# Product of resistivity and mean free path, density and mean nearest-neighbour distance across crystals of space group P3m1

Below are PBEsol values of product of resistivity and mean free path, density and mean nearest-neighbour distance for 10 crystals of space group P3m1, obtained with the unnamed code. The column of mean atomic mass follows directly from each formula.

| crystal | mean atomic mass (u) | resistivity × mean free path (×10⁻¹⁶ Ω m²) | density (g/cm³) | mean nearest-neighbour distance (Å) |
|---|---|---|---|---|
| AlCuAg | 66 | 9.07 | 7.56 | 2.593 |
| ZrHf2C2N | 81 | 15.31 | 11.09 | 2.279 |
| Hf2NbC2N | 81 | 13.85 | 11.64 | 2.242 |
| TiTaSi | 86 | 10.97 | 8.78 | 2.685 |
| VWMoC | 86 | 8.49 | 11.14 | 2.316 |
| TaMoAsC | 91 | 23.41 | 11.33 | 2.314 |
| TiTa3C2 | 102 | 13.91 | 12.71 | 2.159 |
| CuPdSnSb | 103 | 10.16 | 8.86 | 2.660 |
| HfWC | 125 | 50.26 | 15.04 | 2.171 |
| AgRhIr2 | 149 | 5.89 | 17.04 | 2.676 |

HfWC has the largest product of resistivity and mean free path (50.26 ×10⁻¹⁶ Ω m²), AgRhIr2 the smallest (5.89 ×10⁻¹⁶ Ω m²). Where the product of resistivity and mean free path is larger, the mean nearest-neighbour distance is usually smaller.

An exception is TiTaSi: its product of resistivity and mean free path is larger than that of VWMoC (10.97 ×10⁻¹⁶ Ω m² against 8.49 ×10⁻¹⁶ Ω m²), yet its mean nearest-neighbour distance is larger (2.685 Å against 2.316 Å). A further exception is TaMoAsC: its product of resistivity and mean free path is larger than that of Hf2NbC2N (23.41 ×10⁻¹⁶ Ω m² vs. 13.85 ×10⁻¹⁶ Ω m²), yet its mean nearest-neighbour distance is larger (2.314 Å vs. 2.242 Å). Crystals that contain hafnium (3 in total) average 26.47 ×10⁻¹⁶ Ω m² in product of resistivity and mean free path, the others 11.70 ×10⁻¹⁶ Ω m².